**Results for crystals of space group Pn-3m: band gaps**

The table below covers 9 crystals of space group Pn-3m. Its columns give the band gaps. None of these values was measured. They come from HSE06 calculations in the unnamed plane-wave code. The geometry of each crystal was relaxed earlier, using PBE. The mean atomic mass is not a calculated result. It follows from the formula.

```
crystal  mean atomic mass (u)  band gap (eV)
Mg3Sb2                   63.3           0.87
Na2O                     20.7           1.78
Cu2O                     47.7           1.94
Mg3As2                   44.6           1.30
Ag2O                     77.2           1.09
Li2O                     10.0           4.12
Mg3P2                    27.0           1.76
Hg2O                    139.1           0.00
In2O                     81.9           0.00
```

Compare the mean atomic mass with the band gap. On the whole, a higher mean atomic mass comes with a smaller band gap. The tendency does not always hold. For Cu2O the mean atomic mass is 47.7 u, for Mg3P2 it is 27.0 u. The band gap of Cu2O is 1.94 eV, which is larger than the 1.76 eV of Mg3P2. Here is a group series: Mg3P2 1.76 eV, Mg3As2 1.30 eV, Mg3Sb2 0.87 eV. Only one element is swapped, each time for the next one down. The band gap decreases at each step.